Here we have 9 crystals that contain arsenic. For each one the table gives the band gap and effective hole mass. These are calculated values, from PBEsol runs in GPAW. Before these calculations, each structure was relaxed with PBE.

```json
[
  {"crystal": "GaAlAs2 (P-4m2)", "band gap (eV)": 0.817, "hole mass (mₑ)": 0.129},
  {"crystal": "Al4SbAs2P (Amm2)", "band gap (eV)": 0.620, "hole mass (mₑ)": 0.223},
  {"crystal": "Al2Ga2AsP3 (Cm)", "band gap (eV)": 1.339, "hole mass (mₑ)": 0.209},
  {"crystal": "Al2Ga4Sb2AsP3 (Cm)", "band gap (eV)": 0.376, "hole mass (mₑ)": 0.140},
  {"crystal": "Ga2AsP (R3m)", "band gap (eV)": 0.715, "hole mass (mₑ)": 0.115},
  {"crystal": "Al4Ga3InAs2P6 (Cm)", "band gap (eV)": 1.236, "hole mass (mₑ)": 0.235},
  {"crystal": "Ga4AsP3 (Cm)", "band gap (eV)": 1.132, "hole mass (mₑ)": 0.175},
  {"crystal": "PbSbAsO6 (P312)", "band gap (eV)": 1.860, "hole mass (mₑ)": 0.657},
  {"crystal": "BaCaYAsO6 (F-43m)", "band gap (eV)": 3.349, "hole mass (mₑ)": 1.343}
]
```

- Now compare band gap and effective hole mass. Crystals with a larger band gap mostly have a larger effective hole mass as well. This is a tendency, not a strict rule.
- Not every pair follows the trend. For GaAlAs2 the band gap is 0.817 eV and the effective hole mass is 0.129 mₑ. For Al4SbAs2P they are 0.620 eV and 0.223 mₑ. So GaAlAs2 has the larger band gap, but its effective hole mass is smaller.
- Look at the 6 crystals that contain gallium. On average their effective hole mass is 0.167 mₑ. For all the others it is 0.741 mₑ.